### Young's modulus and formation energy in a set of crystals that contain selenium

Here we have calculated the Young's modulus and formation energy for 8 crystals that contain selenium, using PBEsol as the method and GPAW 26.7.0 as the program, and collected the results in a table.

```
crystal     structure  Young's modulus (GPa)  formation energy (eV/atom)
NaAuSe       P6_3/mmc                     31                       −0.53
Zn2SeS          P-4m2                     82                       −0.74
ZnWSe4           P2/c                     47                       −0.20
ZrSiSe         P4/nmm                    200                       −1.19
ZnCd3Se4           Cm                     47                       −0.58
Ba3GeSe4        Pm-3m                     57                       −1.44
Zn3Te2Se         Imm2                     67                       −0.48
YSe       zinc blende                     19                       −1.37
```

Sorting the table by Young's modulus leaves the values of formation energy in no recognisable order, so the two appear unrelated in this set. If we sort the table by formation energy, ZnWSe4 comes out on top with −0.20 eV/atom, and Ba3GeSe4 sits at the bottom with −1.44 eV/atom.